The following table gives calculated values of lattice parameter a and density of states near the Fermi level for 8 crystals of space group I4/mmm. The calculations were carried out in VASP at the SG4 level. The mean atomic mass is included for comparison. It follows from the formula and is not an outcome of the calculations.

```
crystal,a (Å),mean atomic mass (u),DOS within 0.2 eV of the Fermi level (states/eV per atom)
Nb3Ni4,3.1364,73,0.7
Nb2W,3.2164,123,0.9
Nb3Pd4,3.3102,101,0.8
Nb3Pt4,3.3564,151,0.6
Nb3Ag4,3.3750,101,0.7
SrNi2Ge2,4.1277,70,0.6
SrPd2Ge2,4.3578,89,0.6
Hf4CN2,4.5017,108,0.5
```

As a rule, though not without exceptions, the crystals with a higher density of states near the Fermi level are those with a smaller lattice parameter a. Not all crystals follow the trend, as Nb3Pd4 and Nb3Ni4 show. The density of states near the Fermi level is higher for Nb3Pd4 (0.8 states/eV per atom versus 0.7 states/eV per atom), but the lattice parameter a of Nb3Pd4, 3.3102 Å, is larger than that of Nb3Ni4, 3.1364 Å.